# Results for point defects in crystals that contain silicon: substitution energy and distance to the site's neighbours

The table gives substitution energy and distance to the site's neighbours of 15 point defects in crystals that contain silicon. These are calculated values, obtained with PBEsol in GPAW.

| crystal | crystal structure | defect | substitution energy (eV) | mean distance to neighbours (Å) |
|---|---|---|---|---|
| TiSiC2 | P3m1 | Bi-doped, cell of 36 atoms | 3.953 | 2.22 |
| MoSiGe | I4mm | Sb-doped, cell of 27 atoms | 1.307 | 2.73 |
| SiC | zinc blende | P-doped, cell of 32 atoms | 1.252 | 1.82 |
| SiGe | P3m1 | Sb-doped, cell of 36 atoms | 0.930 | 2.60 |
| SiGe5C6 | P31m | B-doped, cell of 36 atoms | 0.903 | 2.00 |
| Si7Sn | P3m1 | In-doped, cell of 32 atoms | 0.885 | 2.52 |
| TaSi2 | P6_222 | As-doped, cell of 27 atoms | 0.590 | 2.87 |
| Si2Ge3Sn | P3m1 | Sb-doped, cell of 24 atoms | 0.476 | 2.63 |
| CoSi2 | R-3m | Pt-doped, −1% biaxial strain in the (111) plane, cell of 24 atoms | 0.395 | 2.44 |
| Si15Ge | Amm2 | P-doped, cell of 32 atoms | 0.118 | 2.34 |
| SrSi2 | P4_332 | As-doped, cell of 24 atoms | -0.090 | 2.51 |
| Si7Ge | P-42m | P-doped, −2.25% biaxial strain in the (001) plane, cell of 32 atoms | -0.125 | 2.32 |
| Si6SnC | P1 | Al-doped, cell of 32 atoms | -0.337 | 2.51 |
| Si3Ge2C | I-4m2 | P-doped, cell of 30 atoms | -2.253 | 2.43 |
| Si4Ge3C | Amm2 | S-doped, cell of 32 atoms | -2.897 | 2.67 |

Bi-doped TiSiC2 has the highest substitution energy in the table, at 3.953 eV. S-doped Si4Ge3C has the lowest, at -2.897 eV. Knowing the substitution energy of a crystal in this table does not help predict its distance to the site's neighbours.

All defects are neutral. Energies refer to exchange of atoms with the pure elements.